Table of Poisson's ratio, volume per atom and maximum zone-centre phonon frequency without LO shift for crystals of space group R3 that contain sulfur

We calculated the Poisson's ratio, volume per atom and maximum zone-centre phonon frequency without LO shift of 6 crystals of space group R3 that contain sulfur with SevenNet-0 in SevenNet. The table reports the results. No calculation enters the mean atomic mass. It is derived from the formula of each crystal.

```
crystal     Poisson's ratio  volume per atom (Å³)  mean atomic mass (u)  max. phonon at Γ, no LO shift (cm⁻¹)
Sc2GaInS6             0.354                  21.0                 46.68                                   318
ScGa2InS6             0.371                  20.3                 49.16                                   318
AlGaIn2S6             0.397                  20.4                 51.87                                   334
AlGa2InS6             0.383                  19.4                 47.36                                   335
ScAlGaInS6            0.352                  20.0                 44.88                                   340
Ni3SO6                0.330                   9.3                 30.41                                   796
```

The maximum zone-centre phonon frequency without LO shift mostly falls as the volume per atom rises. One exception is AlGaIn2S6. Its volume per atom of 20.4 Å³ exceeds the 20.3 Å³ of ScGa2InS6, but its maximum zone-centre phonon frequency without LO shift (334 cm⁻¹) is higher than that of ScGa2InS6 (318 cm⁻¹). A mean volume per atom of 20.4 Å³ holds for the 3 crystals that contain scandium. The rest have a mean of 16.4 Å³. At 21.0 Å³, the volume per atom of Sc2GaInS6 is the largest in the table. At the other end stands Ni3SO6, with 9.3 Å³.